### Crystals of space group Pm-3n: calculated Grüneisen parameter, elastic constant C44 and heat capacity at 300 K

This table collects the calculated Grüneisen parameter, elastic constant C44 and heat capacity at 300 K of 9 crystals of space group Pm-3n. VASP 6.6.1 serves for all calculations, which use PBEsol.

```
crystal  Grüneisen parameter at 300 K  C44 (GPa)  isobaric heat capacity at 300 K (J/(K·mol of atoms))
Ta3Sb                           1.906      70.41                                                    25
Nb3Sb                           1.771      77.72                                                    24
V3Sb                            1.738      74.55                                                    23
V3Au                            1.714      53.28                                                    25
V3Sn                            1.712       4.40                                                    24
Cr3Ga                           1.694     115.06                                                    23
AlMo3                           1.676     110.90                                                    23
V3Rh                            1.626      93.88                                                    24
Ti3Sb                           1.562      13.59                                                    25
```

A higher heat capacity at 300 K mostly goes with a lower elastic constant C44 in this set. Compared with V3Sn, Ta3Sb has a higher heat capacity at 300 K (25 J/(K·mol of atoms) against 24 J/(K·mol of atoms)), yet a higher elastic constant C44 (70.41 GPa against 4.40 GPa), contrary to the trend. We find a further counterexample in V3Rh and V3Sb. With 24 J/(K·mol of atoms), V3Rh has the higher heat capacity at 300 K, while V3Sb reaches 23 J/(K·mol of atoms). The elastic constant C44 of V3Rh, however, is higher, at 93.88 GPa compared with 74.55 GPa for V3Sb. The series V3Sb 74.55 GPa, Nb3Sb 77.72 GPa, Ta3Sb 70.41 GPa differs in one element only, taken down a group, yet its elastic constant C44 goes up and down. The highest elastic constant C44 belongs to Cr3Ga (115.06 GPa) and the lowest elastic constant C44 to V3Sn (4.40 GPa).